The table listed the effective hole mass and band gap of 6 crystals that contain phosphorus, calculated with HLE16 in VASP 6.6.1. The geometries used here came from an earlier relaxation with r2SCAN. Unlike the other columns, the mean atomic mass was derived from the formula rather than calculated.

| crystal | structure | hole mass (mₑ) | band gap (eV) | mean atomic mass (u) |
|---|---|---|---|---|
| Al6SbAsP4 | C222 | 0.374 | 2.154 | 40.2 |
| Al5As3P2 | R3m | 0.358 | 2.608 | 42.2 |
| Al4SbAs2P | R3m | 0.317 | 1.120 | 51.3 |
| Ga6SbAsP4 | C222 | 0.211 | 1.276 | 61.6 |
| Zn4Sn4Sb2AsP5 | P1 | 0.149 | 0.605 | 75.6 |
| In5As3P2 | R3m | 0.096 | 0.401 | 86.1 |

Ordered by effective hole mass, the crystals fell in exactly the reverse sequence of their order by mean atomic mass. The effective hole mass ranged from 0.096 mₑ for In5As3P2 to 0.374 mₑ for Al6SbAsP4. The 3 crystals that contain aluminium had a mean effective hole mass of 0.350 mₑ, the others a mean of 0.152 mₑ.

Some of these crystals exist only on paper, and calculations of this kind did not show whether all of them can be made.